Computed minimum direct gaps across crystals that contain antimony

For 9 crystals that contain antimony, I calculated minimum direct gaps with PBE0@PBE in GPAW, and the table collects them. Before these runs, all structures were relaxed with PBE+D3(BJ). Mean atomic mass in the table comes from the formula, not from the calculations.

```
crystal      structure  mean atomic mass (u)  minimum direct gap (eV)
Bi3SbTe6          R-3m                151.43                      0.9
Bi3SbTe3Se3         Pm                136.84                      1.3
Sb2Te3            Pnma                125.26                      1.4
SbTeI           P2_1/c                125.42                      1.9
Sb2S3             Pnma                 67.94                      2.3
AgSbBr4           P2/m                 91.54                      3.4
BiSbBr6             R3                101.27                      3.8
NbSbF8            Cmmm                 36.67                      4.6
SbPF10             P-1                 28.56                      7.3
```

The largest minimum direct gap in the table belongs to SbPF10 at 7.3 eV, and the smallest to Bi3SbTe6 at 0.9 eV. There is a tendency for minimum direct gap and mean atomic mass to move in opposite directions: where the minimum direct gap is larger, the mean atomic mass is usually lower. BiSbBr6 goes against this: its minimum direct gap is larger than that of Sb2S3 (3.8 eV against 2.3 eV), yet its mean atomic mass is higher, 101.27 u against 67.94 u.